## Calculated band gap and effective hole mass for crystals that contain phosphorus

Below are 16 crystals that contain phosphorus. Their band gap and effective hole mass come from calculations with PBE, run in CP2K. Before these calculations, each structure had been relaxed with r2SCAN. Keep in mind that the mean atomic mass is fixed by the formula. It is not an outcome of the calculations.

| crystal | structure | band gap (eV) | hole mass (mₑ) | mean atomic mass (u) |
|---|---|---|---|---|
| Al2AsP | P3m1 | 1.710 | 0.36 | 39.96 |
| CrPO4 | Cmcm | 1.004 | 2.19 | 24.49 |
| AlBP2 | P3m1 | 0.595 | 0.43 | 24.93 |
| Al2Ga3InP6 | Cm | 0.626 | 0.27 | 46.98 |
| GaAlP2 | Cm | 0.749 | 0.30 | 39.66 |
| Y2Mg3P4 | P-43m | 1.447 | 0.52 | 41.62 |
| Al2InAs2P | I-4m2 | 1.224 | 0.20 | 58.27 |
| Al5In2As6P | Cm | 1.239 | 0.22 | 60.36 |
| Al4In2SbAs3P2 | Cm | 0.809 | 0.20 | 62.17 |
| Al6As5P | Pm | 1.441 | 0.26 | 47.29 |
| GaB2PN2 | P3m1 | 0.848 | 0.38 | 25.06 |
| AlGa3In2P6 | Cm | 0.596 | 0.22 | 54.30 |
| Al2GaP3 | Imm2 | 1.623 | 0.30 | 36.10 |
| GaIn4P5 | R3m | 0.468 | 0.13 | 68.39 |
| SrCaZn4P4 | C2/m | 0.868 | 0.21 | 51.31 |
| GaInP2 | Cm | 0.560 | 0.17 | 61.62 |

CrPO4 has the largest effective hole mass in the table, 2.19 mₑ. At the other end, GaIn4P5 has the smallest effective hole mass, 0.13 mₑ. The effective hole mass and the mean atomic mass tend to move in opposite directions. A crystal with a larger effective hole mass usually has a lower mean atomic mass. The tendency does not hold everywhere. Take Y2Mg3P4 and Al2GaP3. The effective hole mass of Y2Mg3P4 is 0.52 mₑ and that of Al2GaP3 is 0.30 mₑ, so Y2Mg3P4 has the larger effective hole mass. Even so, the mean atomic mass of Y2Mg3P4 is higher than that of Al2GaP3, 41.62 u compared with 36.10 u.